This table holds the lattice parameter c and volume per atom that I calculated for 11 crystals of space group P-6 that contain chlorine. The calculations were done with PBEsol in VASP.

```
crystal      c (Å)  volume per atom (Å³)
LaYCl6      4.1565                  24.3
Mg4AsBr4Cl  5.4121                  27.5
LaCeCl6     4.2418                  25.4
LaSmCl6     4.2400                  24.9
LaPrCl6     4.2513                  25.2
LaYBr3Cl3   4.1888                  26.3
BaSr2Cl6    4.4017                  25.6
EuLuCl6     3.9816                  23.2
LuYCl6      3.8505                  22.8
SmLuCl6     4.0084                  23.1
LaNdCl6     4.2510                  25.1
```

On the whole, a larger volume per atom goes with a larger lattice parameter c in this table. LaYBr3Cl3 and LaPrCl6 are an exception. LaYBr3Cl3 has the larger volume per atom (26.3 Å³ against 25.2 Å³). Yet its lattice parameter c is smaller, at 4.1888 Å against 4.2513 Å. I find the largest lattice parameter c for Mg4AsBr4Cl (5.4121 Å) and the smallest for LuYCl6 (3.8505 Å).